# Computed minimum optical phonon frequency and band gap for crystals that contain bismuth

The following table gives minimum optical phonon frequency and band gap for 8 crystals that contain bismuth. The values were obtained from LDA calculations performed with VASP.

| crystal | min. optical phonon at Γ (cm⁻¹) | band gap (eV) |
|---|---|---|
| AgBiO2 (P4mm) | 99.4 | 0.000 |
| Al2BiAs (R3m) | 47.0 | 0.000 |
| Na3Bi (P6_3/mmc) | 35.1 | 0.000 |
| YPtBi (half-Heusler) | 120.7 | 0.000 |
| AlInBiP (Pm) | 16.5 | 0.000 |
| NaLi2Bi (Heusler) | 134.8 | 0.336 |
| PbBiClO2 (Cmcm) | 73.2 | 1.894 |
| Cs2RbBiF6 (Fm-3m) | -99.0 | 4.505 |

Of all entries, the minimum optical phonon frequency is highest for NaLi2Bi, at 134.8 cm⁻¹, and lowest for Cs2RbBiF6, at -99.0 cm⁻¹. The band gap and the minimum optical phonon frequency of these crystals do not appear to be related in any systematic way. Imaginary phonon frequencies appear in the table as negative values. When one occurs, the structure cannot be regarded as stable in this form. Whether all of these crystals can be made is not addressed by calculations of this type, and some of them are purely hypothetical.